For each of 6 crystals of space group P-3m1 that contain tellurium, the formation energy, lattice parameter a and density were calculated with r2SCAN, using the unnamed code, and are entered in the table.

| crystal | formation energy (eV/atom) | a (Å) | density (g/cm³) |
|---|---|---|---|
| K3NaTe2O8 | -1.5084 | 6.040 | 3.580 |
| CaCu2Te2 | -0.7309 | 4.355 | 5.890 |
| TiPdTe4 | -0.5535 | 3.947 | 6.642 |
| ZrPdTe4 | -0.6804 | 4.025 | 6.699 |
| HfPdTe4 | -0.6359 | 4.013 | 7.388 |
| PdPtTe4 | -0.3799 | 4.059 | 8.823 |

The lattice parameter a broadly runs against the formation energy: a higher formation energy usually comes with a smaller lattice parameter a. The trend fails for PdPtTe4 and HfPdTe4. Although the formation energy of PdPtTe4 is higher (-0.3799 eV/atom, against -0.6359 eV/atom), its lattice parameter a is larger, at 4.059 Å against 4.013 Å. The largest lattice parameter a in the table is that of K3NaTe2O8 (6.040 Å), the smallest that of TiPdTe4 (3.947 Å). Moving one element down its group gives TiPdTe4 3.947 Å, ZrPdTe4 4.025 Å, HfPdTe4 4.013 Å, with the lattice parameter a changing direction along the way.